Crystals that contain aluminium: maximum zone-centre phonon frequency without LO shift, density and volume per atom

The table lists the maximum zone-centre phonon frequency without LO shift, density and volume per atom of 9 crystals that contain aluminium, calculated with MACE-MPA-0 in MACE. The column of mean atomic mass is derived from the formula alone.

| crystal | max. phonon at Γ, no LO shift (cm⁻¹) | mean atomic mass (u) | density (g/cm³) | volume per atom (Å³) |
|---|---|---|---|---|
| Al3B3AsP5 (Pmm2) | 458.09 | 28.60 | 2.9 | 16.2 |
| YAlN2 (P4/nmm) | 796.99 | 35.98 | 4.9 | 12.2 |
| NbAl3 (I4/mmm) | 363.32 | 43.46 | 4.7 | 15.5 |
| Hf2TaAlO8 (I-4) | 794.88 | 57.74 | 8.9 | 10.7 |
| YAlAu (half-Heusler) | 195.43 | 104.29 | 7.1 | 24.5 |
| AlCuIr (Pmmm) | 339.66 | 94.25 | 9.5 | 16.5 |
| Sr2NbAlO6 (I4/m) | 792.43 | 39.11 | 5.3 | 12.2 |
| AlBi3O6 (R3) | 586.21 | 74.99 | 8.5 | 14.7 |
| Al3Cu2Pt (P4/mmm) | 330.30 | 67.19 | 8.1 | 13.7 |

Crystals with a higher maximum zone-centre phonon frequency without LO shift mostly have a smaller volume per atom. An exception: the maximum zone-centre phonon frequency without LO shift of Al3B3AsP5 is higher than that of Al3Cu2Pt (458.09 cm⁻¹ against 330.30 cm⁻¹), but its volume per atom is larger (16.2 Å³ against 13.7 Å³).